# Computed bulk modulus, entropy at 298 K and mean nearest-neighbour distance of crystals of space group Cm

For 14 crystals of space group Cm, we calculated the bulk modulus, entropy at 298 K and mean nearest-neighbour distance with PET-OMAD-S, using UPET. The results are given below.

| crystal | bulk modulus (GPa) | entropy at 298 K (J/(K·mol of atoms)) | mean nearest-neighbour distance (Å) |
|---|---|---|---|
| Ba2Mg4BiAs3 | 41.66 | 37.54 | 2.84 |
| Ba2Mg4SbAs3 | 42.57 | 36.37 | 2.83 |
| Mg3CdTe4 | 36.68 | 41.62 | 2.79 |
| Cd4Te3Se | 42.31 | 47.03 | 2.73 |
| Cd2TeSe | 44.95 | 45.86 | 2.69 |
| Cd4Se3S | 52.75 | 41.85 | 2.58 |
| Mg3ZnSe4 | 48.92 | 35.22 | 2.50 |
| MgZnSe2 | 53.30 | 35.75 | 2.47 |
| MgZn3Se4 | 56.61 | 36.33 | 2.45 |
| ScGaN2 | 151.72 | 17.25 | 1.98 |
| Mg3ZnO4 | 122.54 | 17.38 | 1.97 |
| MgZnO2 | 128.64 | 19.25 | 1.97 |
| B4P3N | 189.13 | 9.84 | 1.78 |
| B4PN3 | 276.40 | 6.03 | 1.62 |

The bulk modulus mostly decreases as the entropy at 298 K increases. Cd2TeSe departs from this trend. Its entropy at 298 K is higher than that of Ba2Mg4BiAs3 (45.86 J/(K·mol of atoms) against 37.54 J/(K·mol of atoms)), yet its bulk modulus is higher (44.95 GPa against 41.66 GPa). The comparison of Cd4Se3S with Ba2Mg4SbAs3 gives another counterexample. Of the two, Cd4Se3S has the higher entropy at 298 K, 41.85 J/(K·mol of atoms) against 36.37 J/(K·mol of atoms). Its bulk modulus, however, is higher than that of Ba2Mg4SbAs3, 52.75 GPa against 42.57 GPa. The highest entropy at 298 K in the set belongs to Cd4Te3Se, at 47.03 J/(K·mol of atoms), while B4PN3 has the lowest entropy at 298 K, at 6.03 J/(K·mol of atoms).